**Crystals of space group Pmn2_1: volume per atom, longitudinal speed of sound and Poisson's ratio**

For 12 crystals of space group Pmn2_1, the table gives the volume per atom, longitudinal speed of sound and Poisson's ratio, as calculated with PET-OMat-S in UPET.

```
crystal     volume per atom (Å³)  longitudinal speed of sound (km/s)  Poisson's ratio
K2Na2PCl                   29.68                                3.54           0.2850
MnFeB2                      8.19                                8.18           0.2381
Cr2AsP                     13.35                                6.01           0.1492
ZrIrSi2                    15.52                                5.20           0.3546
GaNiIrBi                   18.32                                3.82           0.3476
ScNbRu2Si2                 15.52                                6.38           0.3204
PtIrSi2                    14.89                                5.17           0.2952
FeCoB2                      7.86                                8.00           0.2825
ZrCoSi2                    14.27                                6.42           0.3107
NiRu5                      13.36                                6.41           0.2718
TiWO5                      13.57                                6.60           0.3333
NiRuSi2                    12.98                                6.79           0.2836
```

The volume per atom tends to be larger where the Poisson's ratio is higher. This does not hold for TiWO5 and K2Na2PCl. The Poisson's ratio of TiWO5, 0.3333, exceeds the 0.2850 of K2Na2PCl, but the volume per atom of TiWO5 is smaller: 13.57 Å³ against 29.68 Å³.

Of all entries, ZrIrSi2 has the highest Poisson's ratio and Cr2AsP the lowest: 0.3546 and 0.1492. K2Na2PCl and FeCoB2 have nearly the same Poisson's ratio (0.2850 and 0.2825) but clearly different volumes per atom: 29.68 Å³ and 7.86 Å³. Average Poisson's ratio of the 3 crystals that contain iridium: 0.3325. Of the others: 0.2750.